The maximum shift of a host atom and outward shift of the neighbours of 11 selenium vacancies in crystals that contain selenium are tabulated below. I obtained them from calculations with PET-OMat-S+D3(BJ), carried out in UPET.

```
crystal      crystal structure                                               defect  max. shift of a host atom (Å)  mean outward shift of neighbours (Å)
HfSeS                       Pm           Se vacancy (site 4 of 4), cell of 23 atoms                            0.0                                 0.027
W3MoSe4S4                 Pmm2  Se vacancy (next to 1 Mo and 2 W), cell of 23 atoms                            0.1                                −0.052
WMo3Se8                  P-6m2           Se vacancy (site 1 of 4), cell of 35 atoms                            0.1                                −0.059
WSeS                     P-6m2           Se vacancy (site 2 of 2), cell of 35 atoms                            0.1                                −0.066
MgZn6Te2Se5                R3m           Se vacancy (site 4 of 5), cell of 41 atoms                            0.9                                −0.116
AlSbSe3                   P3m1          Se vacancy (next to 3 Sb), cell of 34 atoms                            0.2                                −0.143
Bi4Se3                    R-3m           Se vacancy (6-fold site), cell of 27 atoms                            0.2                                −0.153
Al2Se5                    C2/m           Se vacancy (3-fold site), cell of 41 atoms                            0.3                                −0.172
GaInSe2                   P3m1           Se vacancy (site 2 of 4), cell of 31 atoms                            0.3                                −0.294
MgZn5Se3S3                P3m1           Se vacancy (site 3 of 3), cell of 35 atoms                            0.7                                −0.342
Cd5Se2S3                   R3m           Se vacancy (site 2 of 2), cell of 29 atoms                            0.6                                −0.370
```

I see a tendency for the outward shift of the neighbours to run against the maximum shift of a host atom: where the maximum shift of a host atom is larger, the outward shift of the neighbours is mostly smaller. One exception is the Se vacancy in MgZn6Te2Se5: its maximum shift of a host atom is larger than that of the Se vacancy in GaInSe2 (0.9 Å against 0.3 Å), yet its outward shift of the neighbours is larger (−0.116 Å against −0.294 Å). The Se vacancy in HfSeS has the largest outward shift of the neighbours in the table, at 0.027 Å, and the Se vacancy in Cd5Se2S3 the smallest outward shift of the neighbours, at −0.370 Å. The 3 crystals that contain tungsten have a mean outward shift of the neighbours of −0.059 Å. For the others the mean is −0.195 Å.